For 9 crystals that contain cobalt we now have degree of spin polarisation near the Fermi level, net spin moment per atom and density of states near the Fermi level, calculated at the PBE level in FLEUR. They are all in the table. All geometries had been relaxed with PBEsol before this step.

| crystal | degree of spin polarisation (%) | net moment per atom (μB) | DOS within 0.2 eV of the Fermi level (states/eV per atom) |
|---|---|---|---|
| MnFe2Co2 (Fmmm) | 8.4 | 1.990 | 1.199 |
| Fe2CoPt (Cmcm) | 53.0 | 1.856 | 0.772 |
| Fe2CoPt (Cmmm) | 53.1 | 1.813 | 0.904 |
| FeCo6Ni (Pm) | 68.9 | 1.598 | 1.024 |
| MnCo2Si (Heusler) | 99.7 | 1.250 | 0.300 |
| Co4NiCu2Ru (P2/m) | 50.9 | 0.935 | 1.209 |
| Co2Ni3Pt3 (Pmmm) | 65.1 | 0.879 | 1.336 |
| CoCuPt2 (P2/m) | 66.1 | 0.559 | 1.155 |
| Co3NiSiGe (P3m1) | 8.5 | 0.144 | 0.805 |

There is no obvious pattern linking degree of spin polarisation near the Fermi level to net spin moment per atom among these crystals. Of all crystals in the table, MnFe2Co2 has the largest net spin moment per atom (1.990 μB) and Co3NiSiGe the smallest net spin moment per atom (0.144 μB).